This table brings together 16 crystals that contain tellurium and their band gap and volume per atom. The numbers come from optB88-vdW calculations run in SIESTA. The mean atomic mass is not a result of the calculations. It follows directly from the formula.

```
crystal,structure,band gap (eV),volume per atom (Å³),mean atomic mass (u)
ZrWTe2S2,P-6m2,0.00,23.4,99.1
HfMoTe2S2,P3m1,0.00,24.4,99.0
ZrNbTe2S2,P-6m2,0.00,24.6,83.9
Zr3Te2Se4,P3m1,0.00,27.9,93.9
Cd5TeSe2S2,I-4m2,0.41,29.3,91.2
ScSbTe2Se,R3m,0.39,29.5,100.2
Au2PTe3I2,Pm,0.00,29.7,132.7
Ge7SnTe8,Cm,0.63,30.3,103.0
CdHg3Te3S,Pmm2,0.00,32.7,141.1
GeBiSbTe4,Cm,0.30,33.1,130.5
Ge2BiSb3Te8,C222,0.00,33.5,124.3
Bi2Te2Se,P2/m,0.36,33.7,150.4
Sb2Te3,P-3m1,0.23,35.0,125.3
MgCdTe2,P3m1,1.27,35.3,98.0
Ba2TeS,P4/mmm,2.07,38.6,108.6
BaTe,rock salt,2.11,43.4,132.5
```

The band gap and the volume per atom mostly go up together in this table: a larger band gap usually comes with a larger volume per atom. Not all crystals follow this pattern. The band gap is larger for Cd5TeSe2S2 (0.41 eV) than for Ge2BiSb3Te8 (0.00 eV), whereas the volume per atom of Cd5TeSe2S2 (29.3 Å³) is smaller than that of Ge2BiSb3Te8 (33.5 Å³). Comparing Ge7SnTe8 with Sb2Te3 gives a further exception. Although Ge7SnTe8 has the larger band gap of the two (0.63 eV versus 0.23 eV), its volume per atom is smaller: 30.3 Å³ for Ge7SnTe8 and 35.0 Å³ for Sb2Te3.